Minimum direct gaps for crystals that contain oxygen

For 9 crystals that contain oxygen I ran LDA calculations in GPAW. The table gives the resulting minimum direct gaps. The geometries come from an earlier r2SCAN relaxation. The mean atomic mass follows from the formula alone.

```
crystal    structure  mean atomic mass (u)  minimum direct gap (eV)
FeSbO2F2        C2/c                  41.3                      0.4
Bi2TeO6         Cmce                  71.3                      1.5
Sr2CaO3        P-3m1                  43.9                      3.4
BaSrZr2O6     P4/mmm                  50.3                      3.4
ZnGeO3           R-3                  37.2                      2.6
Na3BiO4         P2/c                  42.7                      1.2
Sc2O3           C2/m                  27.6                      3.9
Ta2O5           C2/c                  63.1                      3.2
Si2GePbO8       P3m1                  38.7                      0.9
```

The minimum direct gap is largest for Sc2O3, with 3.9 eV, and smallest for FeSbO2F2, with 0.4 eV. I find no clear relation between the minimum direct gap and the mean atomic mass in this table.